**Worked example: mean nearest-neighbour distance, minimum direct gap and ionisation energy of films with (110) faces that contain tellurium**

For 12 films with (110) faces that contain tellurium, the mean nearest-neighbour distance, minimum direct gap and ionisation energy are given in the following table. The values were obtained from calculations with PBE in Quantum ESPRESSO 7.5.

```
crystal,crystal structure,film,mean nearest-neighbour distance (Å),minimum direct gap (eV),ionisation energy (eV)
SrTe(110),rock salt,9.5 Å,3.2413,1.828,4.28
Cd5Te3Se2(110),–,"12 Å, Se at the surface",2.7441,0.968,5.39
Pb5TeS4(110),C2/m,8.2 Å,2.7647,1.151,4.63
Sn4PbTe5(110),I4/mmm,12.9 Å,3.0236,0.590,4.17
CdTe(110),–,"9 Å, Te at the surface",2.8055,1.347,5.18
HgTe(110),zinc blende,7.1 Å,2.8333,0.688,4.96
Si5Te2S8(110),–,"10 Å, Te at the surface",2.1686,1.686,5.78
Cd2TeS(110),–,"9 Å, S at the surface",2.6149,0.965,5.43
ZrGeTe4(110),Cmc2_1,11.5 Å,2.7514,0.541,4.72
Cd2TeSe(110),–,"9 Å, Se at the surface",2.6934,1.109,5.38
Cd5Te3S2(110),–,"12 Å, S at the surface",2.6836,0.794,5.41
MgTe(110),zinc blende,6.9 Å,2.7645,2.352,5.67
```

The smallest mean nearest-neighbour distance in this set, 2.1686 Å, belongs to Si5Te2S8(110), and the largest mean nearest-neighbour distance, 3.2413 Å, belongs to SrTe(110). It can be seen that mean nearest-neighbour distance and ionisation energy mostly run in opposite directions: the crystals with a larger mean nearest-neighbour distance usually have a lower ionisation energy. The trend does not hold everywhere. Compared with Cd2TeSe(110), MgTe(110) has a larger mean nearest-neighbour distance (2.7645 Å against 2.6934 Å), but its ionisation energy is higher (5.67 eV against 5.38 eV).